This entry covers 12 films that contain magnesium. Their surface energy, band gap and mean nearest-neighbour distance come from LDA calculations run in VASP.

| crystal | crystal structure | film | surface energy (J/m²) | band gap (eV) | mean nearest-neighbour distance (Å) |
|---|---|---|---|---|---|
| Mg3Cd(111) | Cu3Au type | 7.5 Å | 0.663 | 0.00 | 3.0560 |
| MgAg2(001) | Immm | 8.8 Å | 1.413 | 0.00 | 2.7650 |
| Mg2Ge(110) | antifluorite | 9.0 Å | 0.877 | 0.24 | 2.6920 |
| MgSe(001) | rock salt | 8.2 Å | 0.492 | 1.77 | 2.6458 |
| MgSnSeS(11-20) | R3m | 5.9 Å | 0.536 | 1.58 | 2.5409 |
| Mg3ZnS4(110) | P4/mmm | 7.6 Å | 0.547 | 1.17 | 2.4728 |
| MgZn4S5(11-20) | R3m | 7.6 Å | 0.639 | 2.55 | 2.2597 |
| Mg4CdO5(010) | Immm | 8.6 Å | 0.939 | 2.25 | 2.0998 |
| MgGaInO4(11-20) | R3m | 5.0 Å | 1.462 | 1.63 | 1.9266 |
| MgZn2O3(11-20) | P3m1 | 8.0 Å | 1.365 | 1.72 | 1.8971 |
| MgZn3O4(11-20) | P3m1 | 4.8 Å | 1.382 | 1.86 | 1.8802 |
| MgF2(001) | rutile | 4.5 Å | 1.357 | 5.66 | 1.8718 |

As a rule, the band gap goes down as the mean nearest-neighbour distance goes up, though not in every case. MgZn4S5(11-20) does not fit this tendency. Its mean nearest-neighbour distance is larger than that of MgZn2O3(11-20) (2.2597 Å against 1.8971 Å), yet its band gap is larger (2.55 eV against 1.72 eV). Likewise, MgSe(001) does not follow the pattern relative to Mg3ZnS4(110). Its mean nearest-neighbour distance is larger (2.6458 Å, compared with 2.4728 Å for Mg3ZnS4(110)), and yet its band gap of 1.77 eV is larger than the value of 1.17 eV for Mg3ZnS4(110).